Band gap, lattice parameter c, density and mean nearest-neighbour distance computed for crystals of space group I-42m that contain selenium

For 6 crystals of space group I-42m that contain selenium, the table reports band gap, lattice parameter c, density and mean nearest-neighbour distance as obtained from calculations with PBE+D3(BJ). These calculations were carried out in CP2K.

| crystal | band gap (eV) | c (Å) | density (g/cm³) | mean nearest-neighbour distance (Å) |
|---|---|---|---|---|
| In2CdSe4 | 0.7 | 11.81 | 5.5 | 2.6366 |
| CaCu2SnSe4 | 0.3 | 10.95 | 4.9 | 2.5042 |
| CdCu2SnSe4 | 0.0 | 11.47 | 5.7 | 2.4653 |
| Cu2ZnSnSe4 | 0.0 | 11.39 | 5.6 | 2.4344 |
| ZnCu2GeSe4 | 0.0 | 11.20 | 5.5 | 2.4073 |
| Li3PSe4 | 1.7 | 10.09 | 3.5 | 2.3402 |

In most cases, a larger band gap goes with a lower density. One exception concerns In2CdSe4 and CaCu2SnSe4. Of the two, In2CdSe4 has the larger band gap, at 0.7 eV compared with 0.3 eV. Its density of 5.5 g/cm³ is nevertheless higher than the 4.9 g/cm³ found for CaCu2SnSe4. The mean band gap is 0.1 eV over the 3 crystals that contain tin. Over all other crystals it is 0.8 eV.